The table lists the band gap and mean nearest-neighbour distance of 11 crystals that contain oxygen, calculated with AM05 in SIESTA 5.4.2.

| crystal | structure | band gap (eV) | mean nearest-neighbour distance (Å) |
|---|---|---|---|
| LaNbO4 | P2/c | 3.26 | 2.002 |
| As2O3 | P-3m1 | 0.64 | 2.162 |
| Mg4Al6SO12 | I-43m | 4.13 | 1.848 |
| AlGa3O6 | Cm | 2.46 | 1.868 |
| K2SnO2 | Immm | 0.00 | 2.451 |
| Zr2SiGeO8 | P-4m2 | 5.02 | 1.738 |
| VSnO4 | Cmmm | 0.00 | 1.948 |
| MgZnSnO4 | Imma | 0.86 | 2.028 |
| CdO | rock salt | 0.00 | 2.356 |
| TiSnO3 | cubic perovskite | 1.02 | 2.119 |
| TiO2 | rutile | 1.81 | 1.945 |

In most cases, a crystal with a larger band gap has a smaller mean nearest-neighbour distance. One exception is TiSnO3 compared with VSnO4: a larger band gap (1.02 eV against 0.00 eV), but a larger mean nearest-neighbour distance (2.119 Å against 1.948 Å). Band gaps from AM05 are usually smaller than measured ones.